## Table of lattice parameters a for crystals of the Cu3Au type

GPAW calculations with PBEsol+D3 gave the lattice parameters a of the 8 crystals of the Cu3Au type in the table. The mean atomic mass is not a calculated result but follows from the formula.

```json
[
  {"crystal": "Ti3Nb", "mean atomic mass (u)": 59, "a (Å)": 4.022},
  {"crystal": "Ag3Au", "mean atomic mass (u)": 130, "a (Å)": 4.019},
  {"crystal": "Ni3Si", "mean atomic mass (u)": 51, "a (Å)": 3.445},
  {"crystal": "TiAl3", "mean atomic mass (u)": 32, "a (Å)": 3.916},
  {"crystal": "Fe3Ge", "mean atomic mass (u)": 60, "a (Å)": 3.567},
  {"crystal": "TiRh3", "mean atomic mass (u)": 89, "a (Å)": 3.775},
  {"crystal": "Rh3Ir", "mean atomic mass (u)": 125, "a (Å)": 3.770},
  {"crystal": "NbRu3", "mean atomic mass (u)": 99, "a (Å)": 3.817}
]
```

The table shows no clear relation between mean atomic mass and lattice parameter a. Averaged over the 3 crystals that contain titanium, the lattice parameter a is 3.904 Å, against 3.724 Å for the rest. The lattice parameter a is largest for Ti3Nb (4.022 Å) and smallest for Ni3Si (3.445 Å).